Below are calculated values for 7 crystals of the WC type that contain phosphorus. The table gives the formation energy, lattice parameter a and density, computed with MACE-MPA-0 in MACE. The mean atomic mass is not a result of the calculations. It follows from the formula.

<table>
<tr><th>crystal</th><th>formation energy (eV/atom)</th><th>a (Å)</th><th>mean atomic mass (u)</th><th>density (g/cm³)</th></tr>
<tr><td>CrP</td><td>−0.448</td><td>3.11</td><td>41.48</td><td>5.69</td></tr>
<tr><td>MoP</td><td>−0.669</td><td>3.23</td><td>63.46</td><td>7.43</td></tr>
<tr><td>BP</td><td>0.990</td><td>2.99</td><td>20.89</td><td>3.21</td></tr>
<tr><td>BiP</td><td>0.240</td><td>3.91</td><td>119.98</td><td>7.91</td></tr>
<tr><td>WP</td><td>−0.333</td><td>3.20</td><td>107.41</td><td>12.40</td></tr>
<tr><td>NbP</td><td>−1.006</td><td>3.29</td><td>61.94</td><td>6.64</td></tr>
<tr><td>TaP</td><td>−0.853</td><td>3.28</td><td>105.96</td><td>11.39</td></tr>
</table>

As a tendency, the mean atomic mass is higher in crystals whose lattice parameter a is larger. An exception to the trend: NbP has a larger lattice parameter a than WP (3.29 Å against 3.20 Å), but a lower mean atomic mass (61.94 u against 107.41 u). Of all crystals in the table, BiP has the largest lattice parameter a and BP the smallest.